# Calculated values of formation energy, bulk modulus and maximum zone-centre phonon frequency without LO shift, crystals of four elements

The following 20 crystals of four elements were calculated with PBEsol in VASP. The table gives their formation energy, bulk modulus and maximum zone-centre phonon frequency without LO shift.

\begin{tabular}{lrrr}
\hline
crystal & formation energy (eV/atom) & bulk modulus (GPa) & max. phonon at Γ, no LO shift (cm⁻¹) \\
\hline
Ga4InSb4P (Cm) & -0.121 & 53.52 & 330.87 \\
AlIn3SbAs3 (P3m1) & -0.157 & 54.00 & 297.96 \\
InCdAsTe (R3m) & -0.251 & 47.32 & 202.31 \\
Cd2Hg2Te3Se (P3m1) & -0.258 & 42.42 & 167.05 \\
ScCu2IN2 (P-6m2) & -0.285 & 110.89 & 430.56 \\
MgTiNi2Bi2 (R3m) & -0.307 & 97.30 & 256.64 \\
K4Ag2BiAs (Amm2) & -0.334 & 19.61 & 211.88 \\
ZnCd5Te4Se2 (P3m1) & -0.421 & 45.51 & 189.75 \\
Al5NiCuPt2 (P3m1) & -0.488 & 130.55 & 322.99 \\
TiAlCuIr (F-43m) & -0.660 & 195.17 & 306.15 \\
NbVCN (P-6m2) & -0.769 & 264.35 & 730.79 \\
YSc2In2N5 (Immm) & -1.104 & 188.46 & 605.85 \\
K2LaLuTe4 (C2/m) & -1.377 & 28.89 & 148.37 \\
YInCd2O5 (P6\_3/mmc) & -1.925 & 130.47 & 555.66 \\
TlAgGeF6 (F-43m) & -2.011 & 46.82 & 571.43 \\
ZrGe2SnO8 (Cmmm) & -2.134 & 213.96 & 785.42 \\
Ba2SbPO6 (Fm-3m) & -2.232 & 153.45 & 680.85 \\
ScAlGa2O6 (R3) & -2.640 & 210.66 & 674.74 \\
Sr2ScTaO6 (Amm2) & -3.244 & 156.53 & 800.50 \\
SrCaTi2O6 (Fm-3m) & -3.248 & 187.38 & 857.16 \\
\hline
\end{tabular}

In general, a higher maximum zone-centre phonon frequency without LO shift goes with a higher bulk modulus in this table. The tendency does not hold for TlAgGeF6 and TiAlCuIr. Although TlAgGeF6 has a higher maximum zone-centre phonon frequency without LO shift (571.43 cm⁻¹ against 306.15 cm⁻¹), its bulk modulus is lower (46.82 GPa against 195.17 GPa).

A further case concerns Sr2ScTaO6 and ScAlGa2O6. Here Sr2ScTaO6 has the higher maximum zone-centre phonon frequency without LO shift, 800.50 cm⁻¹ against 674.74 cm⁻¹ for ScAlGa2O6, and its bulk modulus (156.53 GPa) is still lower than that of ScAlGa2O6 (210.66 GPa). Averaged over the 4 crystals that contain tellurium, the bulk modulus is 41.03 GPa. For the rest of the table the mean is 138.32 GPa.